## A table of band gaps for crystals of space group I-42m

We report the band gaps of 20 crystals of space group I-42m, calculated at the PBE level with CP2K 2026.2. All structures had previously been relaxed at the PBEsol level. Unlike the other columns, the mean atomic mass comes from the formula alone.

| crystal | mean atomic mass (u) | band gap (eV) |
|---|---|---|
| Re3P | 147.40 | 0.0 |
| SrHf2PbO6 | 74.78 | 3.5 |
| BaRu2PbO6 | 64.27 | 0.0 |
| ZrHf3O8 | 62.89 | 4.5 |
| KHf2SbO6 | 61.38 | 1.9 |
| Zn2InAgS4 | 60.21 | 1.1 |
| SrRu2PbO6 | 59.30 | 0.0 |
| MnAg2GeS4 | 58.94 | 0.5 |
| BaHfGa2O6 | 55.13 | 2.7 |
| CaRu2PbO6 | 54.54 | 0.0 |
| ZrHf2GeO8 | 54.07 | 4.4 |
| LaAl2BiO6 | 49.78 | 2.4 |
| ZrHfNb2O8 | 48.63 | 0.0 |
| NaLaZr2O6 | 44.03 | 3.8 |
| ZrNb3O8 | 41.49 | 0.0 |
| LuYAl2O6 | 41.38 | 3.8 |
| HfTi3O8 | 37.51 | 2.5 |
| KScZr2O6 | 36.25 | 3.1 |
| SrCaTi2O6 | 31.94 | 2.2 |
| KScTi2O6 | 27.58 | 2.0 |

The mean atomic mass barely separates BaHfGa2O6 (55.13 u) from CaRu2PbO6 (54.54 u), whereas the band gap does (2.7 eV versus 0.0 eV). The tabulated values show no consistent link between mean atomic mass and band gap. The 3 crystals that contain ruthenium have a mean band gap of 0.0 eV, the others 2.3 eV.